## A survey of crystals that contain iron: computed net spin moments per atom

For 9 crystals that contain iron, the net spin moments per atom listed in the table are results of calculations carried out with GPAW at the RPBE level. The geometries entering these calculations stem from an earlier relaxation with PBE. The mean atomic mass given in the table is not a calculated result but follows directly from the chemical formula.

| crystal | structure | mean atomic mass (u) | net moment per atom (μB) |
|---|---|---|---|
| Fe3N4 | Fd-3m | 31.9 | 0.4 |
| FeCoB2 | Pmn2_1 | 34.1 | 0.3 |
| K2FeAgF6 | Fm-3m | 35.6 | 0.5 |
| KFe2S6 | Fd-3m | 38.1 | 0.5 |
| Fe5SiB2 | I4/mcm | 41.1 | 1.1 |
| Fe4Co3Ni | Im-3m | 57.4 | 2.1 |
| Fe2BSb | P2_1 | 61.1 | 0.9 |
| Fe3Pd | Cu3Au type | 68.5 | 2.1 |
| FeNiTeSe | P3m1 | 80.3 | 0.6 |

The data suggest that the mean atomic mass is generally higher in crystals whose net spin moment per atom is larger. A counterexample is provided by Fe4Co3Ni, whose net spin moment per atom is larger than that of FeNiTeSe (2.1 μB against 0.6 μB) while its mean atomic mass is lower (57.4 u against 80.3 u).